For each of 19 crystals of space group I-4m2 the table gives shear modulus and volume per atom from LDA calculations run in CP2K.

```
crystal    shear modulus (GPa)  volume per atom (Å³)
Mg3SeS2                     19                 23.54
Al3P2N                      59                 16.07
Al2GaAs2P                   46                 21.48
Al3SbAs2                    38                 24.25
GaIn2AsP2                   36                 23.92
B3SbAs2                    117                 14.59
Ga5In3Sb8                   26                 30.03
Si2SnC3                    156                 11.63
Al2InAs2N                   37                 18.59
In3As2P                     30                 26.71
AlB2AsP2                    95                 14.62
Y2VAsO8                     56                 12.69
Cd5Se2S3                    17                 25.62
Al2InSb3                    29                 30.05
Al3AsP2                     47                 20.75
Al2InP3                     43                 21.51
AlGa2Sb3                    34                 27.99
Al2GaSb3                    33                 28.19
Cd3SeS2                     18                 25.41
```

In this table, a larger volume per atom usually comes with a lower shear modulus. The tendency fails for AlGa2Sb3 compared with Mg3SeS2. Its volume per atom is larger (27.99 Å³ against 23.54 Å³), but its shear modulus is higher (34 GPa against 19 GPa).

Of all entries, Si2SnC3 reaches the highest shear modulus, 156 GPa, while Cd5Se2S3 has the lowest shear modulus, 17 GPa. Averaged over the 3 crystals that contain sulfur, the shear modulus is 18 GPa, against 55 GPa for the rest.